**Distance to the site's neighbours, substitution energy, density of states near the Fermi level and change in volume per atom of silicon-doped crystals**

Calculated distance to the site's neighbours, substitution energy, density of states near the Fermi level and change in volume per atom are tabulated for 9 silicon-doped crystals. Calculations were done with HSE06 in the unnamed code.

| crystal | crystal structure | defect | mean distance to neighbours (Å) | substitution energy (eV) | DOS within 0.4 eV of the Fermi level (states/eV per atom) | change in volume (%) |
|---|---|---|---|---|---|---|
| Pd | fcc | Si-doped, cell of 27 atoms | 2.7023 | -2.7 | 1.15 | -0.871 |
| Cu2GeS3 | Imm2 | Si-doped, cell of 30 atoms | 2.1687 | -0.8 | 0.01 | -0.878 |
| NiPdGe | P4/nmm | Si-doped, cell of 24 atoms | 2.4392 | -0.6 | 0.14 | -0.866 |
| BaIrGe | P4/nmm | Si-doped, cell of 48 atoms | 2.3619 | -0.5 | 0.47 | -0.214 |
| Sc6In2O | Fm-3m | Si-doped, cell of 36 atoms | 3.0616 | 0.0 | 0.81 | -1.535 |
| AlAs | NiAs type | Si-doped, cell of 36 atoms | 2.5919 | 1.2 | 0.13 | -0.234 |
| YC2 | I4/mmm | Si-doped, cell of 24 atoms | 1.7228 | 1.8 | 0.23 | 2.479 |
| TaC | rock salt | Si-doped, cell of 54 atoms | 2.4036 | 4.0 | 0.25 | 1.843 |
| RuO2 | P4_2/mnm | Si-doped, cell of 24 atoms | 2.1856 | 5.7 | 0.37 | 5.098 |

Si-doped RuO2 has the largest change in volume per atom in the table, at 5.098 %. Si-doped Sc6In2O has the smallest, at -1.535 %. Where the substitution energy is higher, the change in volume per atom is usually larger as well. Against this trend, the change in volume per atom of Si-doped Sc6In2O (-1.535 %) is smaller than that of Si-doped Pd (-0.871 %), even though the substitution energy of Si-doped Sc6In2O (0.0 eV) is higher than that of Si-doped Pd (-2.7 eV). The defects are neutral. Their energies are for atoms exchanged with the pure elements.